A survey of degree of spin polarisation near the Fermi level and density of states near the Fermi level in crystals that contain iron

All entries in the table below, the degree of spin polarisation near the Fermi level and density of states near the Fermi level of 9 crystals that contain iron, are results of calculations with PBEsol performed in GPAW 26.7.0. These calculations start from structures previously relaxed with PBE.

<table>
<tr><th>crystal</th><th>degree of spin polarisation (%)</th><th>DOS within 0.2 eV of the Fermi level (states/eV per atom)</th></tr>
<tr><td>FePtIr6 (P4/mmm)</td><td>21.29</td><td>1.251</td></tr>
<tr><td>Fe2PdIr (P4/mmm)</td><td>5.24</td><td>1.129</td></tr>
<tr><td>Fe2PdRh (P4/mmm)</td><td>22.38</td><td>1.101</td></tr>
<tr><td>Fe2Pt (CdI2 type)</td><td>65.68</td><td>1.072</td></tr>
<tr><td>FeO (P4_2/mmc)</td><td>64.92</td><td>0.956</td></tr>
<tr><td>Fe3Pd3Pt2 (P-4m2)</td><td>57.45</td><td>0.907</td></tr>
<tr><td>FeNiPtW (P4mm)</td><td>36.37</td><td>0.827</td></tr>
<tr><td>Fe3Co2Pt (P2/m)</td><td>51.17</td><td>0.758</td></tr>
<tr><td>Ga2FeSe4 (I-42m)</td><td>99.88</td><td>0.347</td></tr>
</table>

Crystals with a higher degree of spin polarisation near the Fermi level mostly show a lower density of states near the Fermi level, even if a few do not follow this pattern. The tendency breaks down for Fe2Pt and FeNiPtW: Fe2Pt has the higher degree of spin polarisation near the Fermi level of the two (65.68 % against 36.37 %), yet its density of states near the Fermi level (1.072 states/eV per atom) is higher than that of FeNiPtW (0.827 states/eV per atom).

Likewise, FeO and Fe3Co2Pt do not follow the general pattern: the degree of spin polarisation near the Fermi level is higher for FeO (64.92 %) than for Fe3Co2Pt (51.17 %), while the density of states near the Fermi level is higher for FeO (0.956 states/eV per atom) than for Fe3Co2Pt (0.758 states/eV per atom). The density of states near the Fermi level is highest for FePtIr6 (1.251 states/eV per atom) and lowest for Ga2FeSe4 (0.347 states/eV per atom).